Calculated data: density and band gap of 8 crystals of three elements. Method: PBE+U+D3(BJ)-ATM. Program: the unnamed code. The column for mean atomic mass is not computed. It is taken from the chemical formula.

| crystal | structure | density (g/cm³) | band gap (eV) | mean atomic mass (u) |
|---|---|---|---|---|
| ZrSiO4 | P4/nbm | 5.17 | 3.4 | 30.55 |
| ZrTiO4 | Pnc2 | 4.91 | 3.3 | 33.85 |
| Ce3ZrO8 | P4/mmm | 6.90 | 2.3 | 53.30 |
| MgZnO2 | R-3m | 5.23 | 2.8 | 30.42 |
| ZrHfO4 | Pnc2 | 7.42 | 4.5 | 55.62 |
| ZrGeO4 | P4/nbm | 6.04 | 3.6 | 37.98 |
| ZnSn3O4 | I4mm | 5.85 | 1.3 | 60.69 |
| Ce3HfO8 | P4/mmm | 7.86 | 2.2 | 60.57 |

Ce3HfO8 has the highest density in the table, 7.86 g/cm³. ZrTiO4 has the lowest density, 4.91 g/cm³. A higher density mostly goes with a higher mean atomic mass in this table. Compare Ce3ZrO8 with ZnSn3O4. Ce3ZrO8 has the higher density (6.90 g/cm³ against 5.85 g/cm³), but its mean atomic mass is lower (53.30 u against 60.69 u). The volume per atom of ZnSn3O4 is 17.24 Å³, against 12.82 Å³ for Ce3ZrO8. This is why ZnSn3O4 is the less dense of the two, despite its heavier atoms.